## Distance to the site's neighbours and change in volume per atom of point defects in crystals that contain sulfur

The table below lists the distance to the site's neighbours and change in volume per atom of 12 point defects in crystals that contain sulfur, calculated with vdW-DF-cx in SIESTA.

| crystal | crystal structure | defect | mean distance to neighbours (Å) | change in volume (%) |
|---|---|---|---|---|
| TaS2 | CdI2 type | 11.1% Bi | 2.6835 | 5.1 |
| TaMoS4 | P-6m2 | Nb-doped, cell of 24 atoms | 2.4604 | 1.3 |
| Zn3HgS4 | P3m1 | 16.7% Au | 2.4409 | 1.1 |
| GaAgSO | Pmm2 | 25% Cl | 2.6002 | 1.0 |
| CdS | wurtzite | As-doped, cell of 36 atoms | 2.5817 | 0.7 |
| GeS2 | P4_2/nmc | V-doped, cell of 24 atoms | 2.1956 | 0.3 |
| SnSeS | P3m1 | 12.5% Sb | 2.7792 | 0.2 |
| W4Te3S5 | P3m1 | 11.1% Sb | 2.8074 | -0.5 |
| TaMoSe2S2 | P3m1 | 12.5% Cl, −1.5% biaxial strain in the (0001) plane | 2.4795 | -1.3 |
| NbWSe2S2 | P3m1 | 25% Cl | 2.5247 | -1.8 |
| SnS2 | P6_3mc | Ag-doped, cell of 24 atoms | 2.5637 | -2.6 |
| ScZrAgS4 | Imma | O-doped, cell of 28 atoms | 2.2134 | -2.9 |

Of all the crystals in the table, W4Te3S5 with 11.1% Sb has the largest distance to the site's neighbours (2.8074 Å) and V-doped GeS2 has the smallest distance to the site's neighbours (2.1956 Å). The change in volume per atom and the distance to the site's neighbours appear to vary independently here.